Worked example: distance to the site's neighbours, maximum gap near the Fermi level and change in volume per atom of point defects in crystals that contain silicon

A table of 11 point defects in crystals that contain silicon is given below, with the distance to the site's neighbours, maximum gap near the Fermi level and change in volume per atom of each. These quantities were computed with PBEsol, and VASP 6.6.1 was used for the calculations.

```
crystal	crystal structure	defect	mean distance to neighbours (Å)	max. gap near the Fermi level (eV)	change in volume (%)
Si2GeO6	C2	25% B	1.463	4.338	-6.18
Si5GeN8	Pm	B-doped, cell of 28 atoms	1.606	3.959	-2.44
Si	diamond	P-doped, cell of 32 atoms	2.331	0.449	-0.88
Si5GeC6	P3m1	N-doped, cell of 48 atoms	1.924	0.951	-0.40
TiSiO4	Cmmm	12.5% Al	1.903	1.108	0.81
SiGe3O8	R-3	Ga-doped, cell of 24 atoms	1.997	1.807	1.02
Si3Ge3N8	R-3m	C-doped, cell of 28 atoms	1.951	0.811	1.05
Mg2SiSnN4	C2	Al-doped, cell of 32 atoms	1.889	2.031	1.37
GeSiC2	P-4m2	B-doped, cell of 32 atoms	1.966	1.036	1.43
Si3GeO8	C2/m	16.7% Al	1.872	3.825	1.85
Si3SnO8	C2	In-doped, cell of 24 atoms	2.013	3.151	7.30
```

The smallest maximum gap near the Fermi level in this set, 0.449 eV, belongs to P-doped Si, and the largest maximum gap near the Fermi level, 4.338 eV, belongs to Si2GeO6 with 25% B. In general, the distance to the site's neighbours tends to be smaller where the maximum gap near the Fermi level is larger. This is a tendency, not a strict rule.

The trend does not hold everywhere. Compared with N-doped Si5GeC6, In-doped Si3SnO8 has a larger maximum gap near the Fermi level (3.151 eV against 0.951 eV), but its distance to the site's neighbours is larger (2.013 Å against 1.924 Å). A mean maximum gap near the Fermi level of 2.846 eV is found for the 5 crystals that contain oxygen, and one of 1.540 eV for all the others.